The table lists substitution energy and distance to the site's neighbours for 17 point defects in crystals that contain scandium. All values were calculated with HSE06 in the unnamed plane-wave code.

```
crystal   crystal structure                      defect  substitution energy (eV)  mean distance to neighbours (Å)
Mg3Sc2Ru             P4/mmm  Ca-doped, cell of 54 atoms                     0.211                            3.271
Sc9ZrIn2             P4/mmm  Hf-doped, cell of 24 atoms                    -0.010                            3.207
ScInCu             P6_3/mmc   Y-doped, cell of 36 atoms                    -0.071                            3.166
Y4ScAs5                I4/m  Ca-doped, cell of 40 atoms                     0.943                            2.957
Sc4Ge3                I-43d  In-doped, cell of 28 atoms                     1.725                            2.956
Sc2BiP             P6_3/mmc  As-doped, cell of 32 atoms                    -1.251                            2.821
ScPd6Sb              P4/mmm  Ga-doped, cell of 32 atoms                    -0.454                            2.790
ScInSe2                 R3m  As-doped, cell of 52 atoms                     1.790                            2.781
ScInTe2                 R3m  As-doped, cell of 28 atoms                     0.959                            2.745
Sc7P3                P6_3mc  Nb-doped, cell of 40 atoms                    -0.020                            2.658
Sc2AlSi2             P4/mbm  Ge-doped, cell of 30 atoms                     1.021                            2.651
Sc3InN2            P6_3/mmc  As-doped, cell of 36 atoms                     3.110                            2.504
ScN               rock salt  Ca-doped, cell of 54 atoms                     4.434                            2.352
Sc2C              CdI2 type   B-doped, cell of 27 atoms                     1.415                            2.340
ScNbO4                 P2/c  Ca-doped, cell of 24 atoms                     4.727                            2.329
ScTaO4                 P2/c  Bi-doped, cell of 24 atoms                     8.335                            2.083
ScV2AgO7                 C2   W-doped, cell of 33 atoms                     1.862                            1.788
```

No crystal in the table exceeds Bi-doped ScTaO4 in substitution energy, at 8.335 eV. None falls below As-doped Sc2BiP, at -1.251 eV. Sort the rows by substitution energy, and the distance to the site's neighbours mostly falls. Compare Ca-doped Mg3Sc2Ru with As-doped Sc2BiP. The substitution energy is 0.211 eV for Ca-doped Mg3Sc2Ru and -1.251 eV for As-doped Sc2BiP. The distance to the site's neighbours is 3.271 Å and 2.821 Å. So Ca-doped Mg3Sc2Ru has the higher substitution energy and yet the larger distance to the site's neighbours. Split the table. The 3 crystals that contain oxygen average 4.975 eV in substitution energy, the remaining ones 0.986 eV. The defects are neutral. Their energies are for atoms exchanged with the pure elements.